I ran WC calculations in SIESTA 5.4.2 for 6 crystals of space group P6/mmm, and the table gives their mean nearest-neighbour distance and Debye temperature. Mean atomic masses are taken from the formulas and are not calculated results.

```
crystal  mean nearest-neighbour distance (Å)  elastic Debye temperature (K)  mean atomic mass (u)
Li2Zn                                  2.543                            375                  26.4
ScNbB4                                 2.013                           1047                  30.2
Li2Ag                                  2.627                            272                  40.6
MgCu2                                  2.527                            367                  50.5
Li2Pt                                  2.493                            277                  69.7
LaCu2                                  2.679                            232                  88.7
```

In this set, ScNbB4 has the highest Debye temperature and LaCu2 the lowest Debye temperature, with values of 1047 K and 232 K. The mean nearest-neighbour distance and the Debye temperature tend to move in opposite directions in this set. An exception to this is Li2Zn. Its mean nearest-neighbour distance (2.543 Å) is larger than that of Li2Pt (2.493 Å), yet its Debye temperature (375 K) is higher than the 277 K of Li2Pt.